For 6 crystals of space group P3m1, we collect here the mean nearest-neighbour distance, maximum atomic spin moment, formation energy and degree of spin polarisation near the Fermi level as obtained from PBE calculations carried out in VASP.

| crystal | mean nearest-neighbour distance (Å) | max. spin moment of an atom (μB) | formation energy (eV/atom) | degree of spin polarisation (%) |
|---|---|---|---|---|
| Ti2Mo2CN3 | 2.1616 | 0.5 | -0.738 | 21.31 |
| YScTi2O6 | 2.1519 | 0.9 | -3.060 | 93.41 |
| Co3Ir2Ru | 2.5352 | 1.7 | 0.083 | 9.95 |
| CrRuN2 | 1.8969 | 1.9 | -0.057 | 15.30 |
| FeNi2Pt | 2.5297 | 2.8 | -0.002 | 67.82 |
| YbMnCrBi2 | 2.8627 | 3.9 | -0.019 | 52.64 |

On the whole, the formation energy is higher where the mean nearest-neighbour distance is larger, although the trend is not strict. Among the departures from this tendency is Ti2Mo2CN3. Its mean nearest-neighbour distance of 2.1616 Å exceeds the 1.8969 Å of CrRuN2, whereas its formation energy (-0.738 eV/atom) is lower than the -0.057 eV/atom found for CrRuN2. Among these crystals, Co3Ir2Ru has the highest formation energy, at 0.083 eV/atom, while YScTi2O6 has the lowest, at -3.060 eV/atom. A similar mean nearest-neighbour distance does not guarantee a similar formation energy. For Ti2Mo2CN3 and YScTi2O6, the mean nearest-neighbour distances are 2.1616 Å and 2.1519 Å, while the formation energies are -0.738 eV/atom and -3.060 eV/atom.